Here we have 13 crystals that contain tin. For each one the table gives the bulk modulus, volume per atom and Young's modulus. These are calculated values, from SevenNet-l3i5 runs in SevenNet 0.13.0.

```
crystal     structure  bulk modulus (GPa)  volume per atom (Å³)  Young's modulus (GPa)
Si3SnO8          Immm              228.97                  9.09                 340.67
ZnCr4SnC2       P-6m2              156.00                 12.02                 143.49
Mg2GeSnO6          Cm              106.48                 12.24                 121.83
Ta2Nb4HgSn         Pm              172.44                 18.91                 108.40
Ce2SiSnO8       I-4m2              137.47                 14.30                 102.24
Ni2CuAuSn4       P2/m               88.70                 19.35                  62.72
Si3Sn2C          P321               64.50                 20.90                  55.18
Cu5AgSn2         Amm2              104.53                 15.34                  54.70
Cu5AuSn6         C2/m               73.40                 20.05                  49.26
NiCu2PdSn4      P-3m1               84.88                 19.01                  43.97
AuPdSnSb         P3m1               86.33                 22.41                  43.82
Cu3Pt3SnSb       Pmm2              129.31                 15.95                  40.38
InRuSn4        I4/mcm               55.14                 23.78                  35.68
```

Start with the extremes. Si3SnO8 has the highest bulk modulus in the table, at 228.97 GPa. InRuSn4 has the lowest, at 55.14 GPa. A rough rule holds in this set. A higher bulk modulus tends to come with a smaller volume per atom. Treat it as a tendency only.

Here is a case that breaks the rule. Ta2Nb4HgSn has a bulk modulus of 172.44 GPa, Mg2GeSnO6 one of 106.48 GPa. So the bulk modulus is higher for Ta2Nb4HgSn. Its volume per atom is 18.91 Å³, though, and that is larger than 12.24 Å³ for Mg2GeSnO6. The mean bulk modulus is 157.64 GPa for the 3 crystals that contain oxygen. It is 101.52 GPa for the others in the table.